Table of minimum optical phonon frequency, density of states near the Fermi level and maximum zone-centre phonon frequency without LO shift for crystals of space group P4/mmm

For each of 10 crystals of space group P4/mmm, the table records the minimum optical phonon frequency, density of states near the Fermi level and maximum zone-centre phonon frequency without LO shift as calculated with PBE in VASP.

| crystal | min. optical phonon at Γ (cm⁻¹) | DOS within 0.2 eV of the Fermi level (states/eV per atom) | max. phonon at Γ, no LO shift (cm⁻¹) |
|---|---|---|---|
| LiAlAg2 | 82.1 | 0.25 | 353.1 |
| Ta3Al5 | 85.0 | 0.44 | 313.6 |
| LaZnPt2 | 53.9 | 0.40 | 162.6 |
| NiCu6Pt | 99.3 | 0.51 | 241.3 |
| Al2RhMo | 70.6 | 0.61 | 380.2 |
| CaCuO2 | 81.7 | 0.18 | 567.6 |
| AlSb | 105.8 | 0.54 | 157.7 |
| AgAuO | -29.7 | 0.24 | 412.1 |
| FeSn2 | 71.0 | 0.66 | 180.1 |
| TaRu | 139.4 | 1.01 | 147.2 |

Of the crystals listed, TaRu has the highest density of states near the Fermi level, at 1.01 states/eV per atom, and CaCuO2 the lowest, at 0.18 states/eV per atom. The maximum zone-centre phonon frequency without LO shift and the density of states near the Fermi level broadly move in opposite directions: where the former is higher, the latter is usually lower. Compared with LaZnPt2, Al2RhMo has the higher maximum zone-centre phonon frequency without LO shift (380.2 cm⁻¹ against 162.6 cm⁻¹) and yet the higher density of states near the Fermi level (0.61 states/eV per atom against 0.40 states/eV per atom). A further exception is found in FeSn2 and AlSb. Although the maximum zone-centre phonon frequency without LO shift of FeSn2 is higher, at 180.1 cm⁻¹ compared with 157.7 cm⁻¹, its density of states near the Fermi level (0.66 states/eV per atom) is higher than that of AlSb (0.54 states/eV per atom).

The phonon frequencies are tabulated with imaginary values shown as negative. A structure with a negative entry is not stable in this form.